Below are 17 point defects in crystals that contain cobalt with their change in volume per atom and distance to the site's neighbours. All values are calculated, with PBEsol in the unnamed plane-wave code.

```
crystal     crystal structure                                           defect  change in volume (%)  mean distance to neighbours (Å)
GaFeCo2               Heusler                       Sn-doped, cell of 32 atoms                  1.92                            2.517
CoNiCu4                  R-3m                       Ga-doped, cell of 24 atoms                  1.49                            2.403
Co2NiS4                spinel                                         12.5% As                  1.20                            2.372
Co2CuS4                spinel                       Ag-doped, cell of 28 atoms                  2.20                            2.361
AlCo                CsCl type                       Ni-doped, cell of 32 atoms                  0.32                            2.461
Fe2CoGe                 F-43m                       Ru-doped, cell of 32 atoms                  1.16                            2.483
CoNi3Si8                 Cmmm                                         6.25% Ge                  1.15                            2.555
CoB                      Pnma                       Mn-doped, cell of 32 atoms                  0.52                            2.106
GaCo                CsCl type                       Sn-doped, cell of 32 atoms                  2.00                            2.525
Co3Ni2Si10               C2/m                       Al-doped, cell of 45 atoms                  0.51                            2.373
CoSi                    P2_13                                         12.5% Sb                 10.91                            2.673
FeCoPt2                  Cmmm                                           25% Ni                 -0.14                            2.650
TaNb2Co3               P4/mmm                        V-doped, cell of 24 atoms                 -1.51                            2.533
FeCo2Ge               Heusler                       Ga-doped, cell of 32 atoms                 -0.01                            2.465
CoS                 NiAs type                       Bi-doped, cell of 36 atoms                  6.17                            2.627
Co2AuSn                  Pmmm  12.5% In, +1% biaxial strain in the (100) plane                  0.45                            2.746
Ti3Al5Co4                  Pm                       Mn-doped, cell of 24 atoms                 -1.29                            2.607
```

In these data the distance to the site's neighbours shows no clear dependence on the change in volume per atom.